Calculations with PET-MAD-S 1.6 in UPET 0.3.1 provided the minimum optical phonon frequency, maximum zone-centre phonon frequency without LO shift and volume per atom of 10 crystals of space group P-6m2, which are summarized in the table below. The mean atomic mass listed in the table is not a calculated result. It follows directly from the chemical formula.

| crystal | min. optical phonon at Γ (cm⁻¹) | max. phonon at Γ, no LO shift (cm⁻¹) | volume per atom (Å³) | mean atomic mass (u) |
|---|---|---|---|---|
| Ta2WN3 | 105.25 | 520.47 | 10.55 | 98.0 |
| ZrHfNb2N4 | 102.79 | 664.62 | 11.19 | 63.9 |
| MgTi4InC2 | 76.94 | 623.32 | 15.12 | 44.3 |
| Nb2AsP | 200.60 | 367.09 | 16.71 | 72.9 |
| Cu3SbP | -80.02 | 449.81 | 18.69 | 68.7 |
| GaAg2Sn | 39.12 | 167.22 | 19.66 | 101.0 |
| Ba2Au2CS | -176.69 | 174.09 | 23.81 | 118.8 |
| Y2BiP3 | 52.13 | 295.63 | 24.22 | 80.0 |
| Zn2IBr3 | -33.73 | 181.90 | 30.18 | 82.9 |
| SnPbAs2 | -47.56 | 169.46 | 30.28 | 118.9 |

When the crystals are compared pairwise, the one with the higher minimum optical phonon frequency mostly has the smaller volume per atom. An exception is found in Y2BiP3 and Cu3SbP. The minimum optical phonon frequency is 52.13 cm⁻¹ for Y2BiP3 and -80.02 cm⁻¹ for Cu3SbP, so Y2BiP3 has the higher minimum optical phonon frequency, while its volume per atom, 24.22 Å³, is larger than that of Cu3SbP, 18.69 Å³. The minimum optical phonon frequency ranges from -176.69 cm⁻¹ for Ba2Au2CS to 200.60 cm⁻¹ for Nb2AsP.

In the table of phonon frequencies, a negative value stands for an imaginary frequency. Where one appears, the structure is not stable in this form.